## A table of density and mean nearest-neighbour distance for crystals that contain copper

For this table we took 17 crystals that contain copper and ran vdW-DF-C09 calculations in SIESTA to get their density and mean nearest-neighbour distance. Unlike the other columns, the mean atomic mass needed no calculation, since the formula fixed it.

| crystal | mean atomic mass (u) | density (g/cm³) | mean nearest-neighbour distance (Å) |
|---|---|---|---|
| InCuTe2 (I-42d) | 108.4 | 5.88 | 2.6542 |
| BaCu2O2 (I4_1/amd) | 59.3 | 6.10 | 1.9926 |
| Al2Cu (P4/mmm) | 39.2 | 4.00 | 2.5124 |
| AlGaCu2Se4 (I-4) | 67.5 | 5.06 | 2.4271 |
| GaCuSe2 (I-42d) | 72.8 | 5.41 | 2.4289 |
| Na4CuPdF8 (P-1) | 29.6 | 3.88 | 2.0532 |
| CuO (rock salt) | 39.8 | 7.20 | 2.0933 |
| NiCu4Ag2 (I4mm) | 75.5 | 9.85 | 2.4999 |
| ScAlCu2O4 (P2/m) | 32.9 | 4.82 | 1.8839 |
| V2CuHO6 (R3) | 26.2 | 4.77 | 1.6827 |
| ZnNiCu2 (P4/mmm) | 62.8 | 9.14 | 2.4975 |
| InCu2 (P6_3/mmc) | 80.6 | 9.00 | 2.5805 |
| NbCuO3 (R-3c) | 40.9 | 6.17 | 1.9802 |
| Mn3CuAu2Sn2 (Amm2) | 107.5 | 11.11 | 2.7339 |
| Cu2Rh (CdI2 type) | 76.7 | 10.33 | 2.5372 |
| Ti2Al6CuPt3 (Cmmm) | 75.5 | 8.53 | 2.7072 |
| Al2CuPSe2 (I-4m2) | 51.1 | 3.92 | 2.4008 |

Crystals whose mean nearest-neighbour distance was larger usually had a mean atomic mass that was higher as well, with some exceptions. Al2Cu and BaCu2O2 were among the cases that broke the trend. With 2.5124 Å, Al2Cu had a mean nearest-neighbour distance that was larger than the 1.9926 Å of BaCu2O2, and still its mean atomic mass of 39.2 u was lower than the 59.3 u of BaCu2O2.